We look at the elastic constant C33, volume per atom and maximum zone-centre phonon frequency without LO shift of 17 crystals of space group P4/nmm. The numbers are calculated, not measured. The method is r2SCAN, and the program is the unnamed code.

| crystal | C33 (GPa) | volume per atom (Å³) | max. phonon at Γ, no LO shift (cm⁻¹) |
|---|---|---|---|
| TaNbC2 | 708.81 | 11.178 | 626 |
| TaVN | 450.94 | 11.528 | 554 |
| HfTaC2 | 653.80 | 11.738 | 618 |
| ZrVN | 442.28 | 12.750 | 502 |
| WO3 | 175.80 | 13.939 | 1055 |
| WSiGe | 460.94 | 14.240 | 413 |
| WSiAs | 290.16 | 15.432 | 444 |
| KLaHfO4 | 130.42 | 15.726 | 763 |
| LaMgBN | 252.75 | 15.847 | 1064 |
| ZrIrP2 | 271.08 | 15.993 | 377 |
| ZrAg | 154.38 | 20.008 | 212 |
| LiMgSb | 75.52 | 21.534 | 360 |
| NaMgAs | 68.85 | 22.881 | 316 |
| LiMgBi | 65.09 | 23.097 | 332 |
| ZrSnTe | 169.72 | 24.552 | 211 |
| ThSb2 | 111.76 | 29.801 | 138 |
| ThSbTe | 122.07 | 30.272 | 148 |

The elastic constant C33 is highest for TaNbC2 (708.81 GPa). It is lowest for LiMgBi (65.09 GPa). Look at the volume per atom and the elastic constant C33 side by side. Where the volume per atom is larger, the elastic constant C33 is mostly lower. ZrSnTe and LiMgSb do not fit the tendency. ZrSnTe has a larger volume per atom (24.552 Å³, against 21.534 Å³ for LiMgSb). Its elastic constant C33 is higher all the same (169.72 GPa, against 75.52 GPa). The mean elastic constant C33 is 604.52 GPa for the 3 crystals that contain tantalum. It is 199.34 GPa for the others.